Density, volume per atom and formation energy for crystals that contain boron

This page collects calculated density, volume per atom and formation energy for 13 crystals that contain boron. The calculations used MS-PBEl as implemented in VASP. Unlike the other columns, the mean atomic mass needs no calculation and follows from the formula.

| crystal | density (g/cm³) | volume per atom (Å³) | formation energy (eV/atom) | mean atomic mass (u) |
|---|---|---|---|---|
| TaW2B6 (R-3m) | 12.7 | 8.93 | -0.228 | 68 |
| Ta2WB6 (R-3m) | 12.5 | 9.04 | -0.412 | 68 |
| Ta3NbB4 (Pm-3m) | 11.7 | 12.03 | -0.597 | 85 |
| BAs (rock salt) | 5.9 | 12.06 | 0.865 | 43 |
| TaNb3B4 (Pm-3m) | 8.6 | 12.13 | -0.596 | 63 |
| AgSnBO4 (I-4) | 5.2 | 13.77 | -1.364 | 43 |
| BAs (zinc blende) | 5.1 | 13.87 | -0.095 | 43 |
| GaB2P3 (Imm2) | 3.6 | 14.20 | -0.314 | 31 |
| AgPbBO4 (I-4) | 6.4 | 14.45 | -1.065 | 56 |
| BaRh2B2 (I4/mmm) | 6.9 | 17.54 | -0.470 | 73 |
| BaPt2B2 (I4/mmm) | 10.3 | 17.63 | -0.374 | 110 |
| BaIr2B2 (I4/mmm) | 10.2 | 17.67 | -0.435 | 109 |
| GaB2Sb3 (Imm2) | 5.9 | 21.46 | 0.282 | 76 |

The density mostly follows the mean atomic mass. A crystal whose mean atomic mass is higher usually also has a higher density. Compare BaIr2B2 and TaW2B6: the mean atomic mass of BaIr2B2 is higher (109 u against 68 u), while its density of 10.2 g/cm³ is lower than the 12.7 g/cm³ of TaW2B6. Although the atoms of BaIr2B2 are heavier on average than those of TaW2B6, they take up more room: 17.67 Å³ against 8.93 Å³ per atom. Density is mean atomic mass over volume per atom, so the larger volume makes BaIr2B2 the less dense crystal.